# Density, elastic constant C11 and elastic constant C44 across crystals of space group I-4 that contain oxygen

Here are 9 crystals of space group I-4 that contain oxygen with their density, elastic constant C11 and elastic constant C44. These values come from PBE calculations run in the unnamed plane-wave code.

| crystal | density (g/cm³) | C11 (GPa) | C44 (GPa) |
|---|---|---|---|
| ZrHfSiGeO8 | 6.65 | 394 | 69.1 |
| ZrHfGe2O8 | 7.02 | 389 | 67.8 |
| Zr2SiGeO8 | 5.46 | 387 | 67.5 |
| BPO4 | 2.66 | 148 | 63.8 |
| Zn4SiGeO8 | 4.78 | 156 | 60.7 |
| GaPO4 | 2.92 | 59 | 21.6 |
| AlPO4 | 2.10 | 68 | 19.0 |
| ScPO4 | 1.75 | 72 | 19.0 |
| SnSiO4 | 3.16 | 48 | 14.3 |

The density ranges from 1.75 g/cm³ for ScPO4 up to 7.02 g/cm³ for ZrHfGe2O8. Looking down the columns, crystals with a higher density usually also show a higher elastic constant C44. For SnSiO4 and BPO4, the density is 3.16 g/cm³ and 2.66 g/cm³, and the elastic constant C44 is 14.3 GPa and 63.8 GPa. Here the crystal with the higher density has the lower elastic constant C44, against the tendency. Among the 3 crystals that contain zirconium, the mean density is 6.38 g/cm³. The remaining crystals give 2.90 g/cm³.